Crystals of space group R3: calculated formation energy, mean nearest-neighbour distance and density

For 9 crystals of space group R3, we calculated the formation energy, mean nearest-neighbour distance and density with PBE, using CP2K. The results are collected in the table below. The mean atomic mass is given for reference and follows from the formula, not from the calculations.

```
crystal      formation energy (eV/atom)  mean nearest-neighbour distance (Å)  density (g/cm³)  mean atomic mass (u)
LuAlGa2O6                       -2.4507                                 1.96             6.87                    44
Os4GeSn3                         0.5683                                 2.58            14.12                   149
Li2TaVO6                        -2.5176                                 1.86             5.52                    34
Co4Si3Ge                        -0.3786                                 2.33             7.23                    49
MgZnSiSnO6                      -1.9804                                 1.90             5.12                    33
MgCdPb2O6                       -1.2338                                 2.18             7.72                    65
LuAlGa2Se6                      -0.8113                                 2.57             5.71                    82
AlGa7Sb2As6                     -0.1825                                 2.50             5.34                    76
Mg2WGeO6                        -2.1240                                 1.99             5.78                    40
```

- A larger mean nearest-neighbour distance is mostly accompanied by a higher mean atomic mass in this set, though not in every case.
- An example that departs from the trend is Co4Si3Ge. Its mean nearest-neighbour distance of 2.33 Å lies above the 2.18 Å of MgCdPb2O6, yet its mean atomic mass is lower: 49 u against 65 u.
- Although the mean nearest-neighbour distance of Os4GeSn3 (2.58 Å) is close to that of LuAlGa2Se6 (2.57 Å), their mean atomic masses differ clearly, at 149 u and 82 u.